Below are 8 point defects in crystals that contain silicon, each with its maximum atomic spin moment, distance to the site's neighbours and change in volume per atom as calculated with r2SCAN in the unnamed plane-wave code.

```
crystal    crystal structure                      defect  max. spin moment of an atom (μB)  mean distance to neighbours (Å)  change in volume (%)
SiN2                    Pa-3  Rh-doped, cell of 48 atoms                              0.45                             2.00                  1.81
SiC                     P3m1  Cu-doped, cell of 70 atoms                              0.59                             2.01                  0.43
BaSi2                   Pnma                    3.12% Cl                              0.12                             3.14                  0.23
SiO2                P4_12_12                    6.25% Nb                              0.51                             1.92                  3.06
HfSiO4              I4_1/amd                       25% V                              0.98                             2.12                 -2.55
FeCo2Si              Heusler  Pt-doped, cell of 32 atoms                              3.16                             2.53                  2.30
K6Si2O7               P2_1/c   N-doped, cell of 30 atoms                              0.52                             1.73                  1.04
ZnAg2SiS4                 Pc  As-doped, cell of 32 atoms                              0.27                             2.47                  0.79
```

Across these crystals, knowing the distance to the site's neighbours tells little about the maximum atomic spin moment. BaSi2 with 3.12% Cl marks the lower end of the maximum atomic spin moment values with 0.12 μB, and Pt-doped FeCo2Si the upper end with 3.16 μB.